### Table of gap between filled and empty levels, distance to the site's neighbours, change in volume per atom and maximum atomic spin moment for point defects in crystals that contain selenium

For 12 point defects in crystals that contain selenium I computed gap between filled and empty levels, distance to the site's neighbours, change in volume per atom and maximum atomic spin moment at the r2SCAN level in VASP. The table gives the values.

```
crystal,crystal structure,defect,gap between filled and empty levels (eV),mean distance to neighbours (Å),change in volume (%),max. spin moment of an atom (μB)
MgMnCr4Se8,F-43m,"Cd-doped, cell of 28 atoms",0.00,2.7543,1.9,4.30
Cr2CdSe4,spinel,12.5% Ti,0.04,2.6066,0.9,3.21
GaCuSe2,I-42d,25% Mo,0.02,2.4451,0.8,0.86
Sn2SeO3,R-3m,"P-doped, cell of 24 atoms",0.58,2.5463,0.5,0.33
Mg2SeS,P-4m2,"As-doped, cell of 32 atoms",0.00,2.5909,0.4,0.32
MgSe,R3m,"P-doped, cell of 24 atoms",0.00,2.5552,-0.2,0.31
Mg2TeSe,Pmn2_1,"Sb-doped, cell of 32 atoms",0.59,2.8069,0.0,0.27
Zn3TeSeS,Imm2,"Ga-doped, cell of 30 atoms",0.00,2.5520,1.2,0.26
Cd2TeSe,R3m,"Sb-doped, cell of 28 atoms",0.03,2.8196,1.3,0.23
MgHgSe2,P3m1,5.56% Sb,0.00,2.7678,1.3,0.22
K2CdSe2O6,R-3m,"Bi-doped, cell of 44 atoms",0.73,2.0028,2.5,0.22
Al2Se3,R3,"P-doped, cell of 40 atoms",0.00,2.4070,-0.8,0.07
```

I see no clear relation between the maximum atomic spin moment and the distance to the site's neighbours in this table. I find the largest maximum atomic spin moment for Cd-doped MgMnCr4Se8 (4.30 μB) and the smallest for P-doped Al2Se3 (0.07 μB).